**Calculated mean nearest-neighbour distance and density of crystals that contain strontium**

This table covers 9 crystals that contain strontium. The columns give mean nearest-neighbour distance and density, calculated with SevenNet-l3i5 in SevenNet. No calculation is needed for the mean atomic mass. The formula gives it.

```
crystal                mean nearest-neighbour distance (Å)  density (g/cm³)  mean atomic mass (u)
SrTi2SnO6 (Fm-3m)                                     2.14              5.4                 39.81
Sr2TiSnO6 (P4/mmm)                                    2.15              5.6                 43.78
Sr2RuSnO6 (P4/mmm)                                    2.17              6.1                 49.10
BaSrHfTiO6 (P4/nmm)                                   2.18              6.6                 54.73
SrCaZr2O6 (Imm2)                                      2.18              4.8                 40.61
Sr2Ti2Bi2OF2 (I4/mmm)                                 2.46              6.6                 82.55
SrCo2As2 (I4/mmm)                                     2.52              6.4                 71.07
Sr2Ni3CuAs4 (C222)                                    2.55              6.4                 71.46
SrCa3 (Cu3Au type)                                    4.00              1.9                 51.96
```

Crystals with a higher mean atomic mass mostly have a higher density as well. Compare Sr2Ni3CuAs4 and BaSrHfTiO6. For Sr2Ni3CuAs4, the mean atomic mass is 71.46 u, for BaSrHfTiO6 it is 54.73 u. So the mean atomic mass of Sr2Ni3CuAs4 is higher. But the density of Sr2Ni3CuAs4, 6.4 g/cm³, is lower than that of BaSrHfTiO6, 6.6 g/cm³. Why is Sr2Ni3CuAs4 less dense than BaSrHfTiO6, with heavier atoms? Its volume per atom is larger, 18.430 Å³ against 13.673 Å³. Since density is mean atomic mass over volume per atom, this fully explains it.